The table below lists the gap between filled and empty levels, maximum shift of a host atom and outward shift of the neighbours of 9 point defects in crystals that contain titanium, calculated with PBEsol in VASP.

| crystal | crystal structure | defect | gap between filled and empty levels (eV) | max. shift of a host atom (Å) | mean outward shift of neighbours (Å) |
|---|---|---|---|---|---|
| ZrHf2TiO8 | I-42m | Zr-on-Hf antisite, cell of 24 atoms | 3.36 | 0.02 | 0.01 |
| ZrTiPb2O6 | Pmm2 | O vacancy (next to 2 Ti), cell of 29 atoms | 0.83 | 0.23 | 0.19 |
| TiP2S6 | Fdd2 | P-on-S antisite (site 2 of 3), cell of 36 atoms | 0.45 | 0.14 | -0.05 |
| TiSiO4 | F-43m | Ti vacancy, cell of 23 atoms | 0.20 | 0.73 | 0.13 |
| TiO2 | Pbcn | O vacancy, cell of 23 atoms | 0.15 | 0.27 | 0.11 |
| Ti2SO | Imm2 | O vacancy, cell of 31 atoms | 0.11 | 0.12 | 0.08 |
| ZrHfTi2O8 | Pm | O vacancy (site 4 of 8), cell of 23 atoms | 0.04 | 0.20 | 0.04 |
| SrTiO3 | R3m | Ti vacancy, cell of 34 atoms | 0.00 | 0.20 | 0.11 |
| Li2TiO3 | Immm | Ti-on-Li antisite, cell of 30 atoms | 0.00 | 0.15 | -0.07 |

- Crystals with a larger maximum shift of a host atom mostly have a larger outward shift of the neighbours as well.
- This does not hold for the Ti-on-Li antisite in Li2TiO3 and the Zr-on-Hf antisite in ZrHf2TiO8. The maximum shift of a host atom of the Ti-on-Li antisite in Li2TiO3 is larger (0.15 Å against 0.02 Å), while its outward shift of the neighbours is smaller (-0.07 Å against 0.01 Å).
- Among these crystals, the largest outward shift of the neighbours belongs to the O vacancy in ZrTiPb2O6, at 0.19 Å, and the smallest to the Ti-on-Li antisite in Li2TiO3, at -0.07 Å.